Elastic constant C13 and c-axis product of resistivity and mean free path of crystals of two elements

Using the unnamed code at the PBEsol level, we obtain the elastic constant C13 and c-axis product of resistivity and mean free path for 7 crystals of two elements. The table below summarizes them.

\begin{tabular}{lrr}
\hline
crystal & C13 (GPa) & c-axis product of resistivity and mean free path (×10⁻¹⁶ Ω m²) \\
\hline
TaNb (P4/nmm) & 152 & 4.26 \\
TaMo2 (P4/mmm) & 165 & 7.96 \\
In2Co (P4/mmm) & 65 & 19.05 \\
Ta3Mo (P4/mmm) & 179 & 4.65 \\
NbMo2 (P-3m1) & 194 & 6.45 \\
LaI (NiAs type) & 39 & 43.04 \\
Cu2Ir (CdI2 type) & 138 & 8.99 \\
\hline
\end{tabular}

The table shows a general tendency for the elastic constant C13 to drop as the c-axis product of resistivity and mean free path grows. NbMo2 and TaNb depart from the trend. With a c-axis product of resistivity and mean free path of 6.45 ×10⁻¹⁶ Ω m², NbMo2 exceeds TaNb (4.26 ×10⁻¹⁶ Ω m²), yet the elastic constant C13 of NbMo2, 194 GPa, is higher than that of TaNb, 152 GPa. The mean c-axis product of resistivity and mean free path is 5.62 ×10⁻¹⁶ Ω m² among the 3 crystals that contain tantalum and 19.38 ×10⁻¹⁶ Ω m² among the others. LaI shows the largest c-axis product of resistivity and mean free path in the table (43.04 ×10⁻¹⁶ Ω m²), while TaNb shows the smallest (4.26 ×10⁻¹⁶ Ω m²).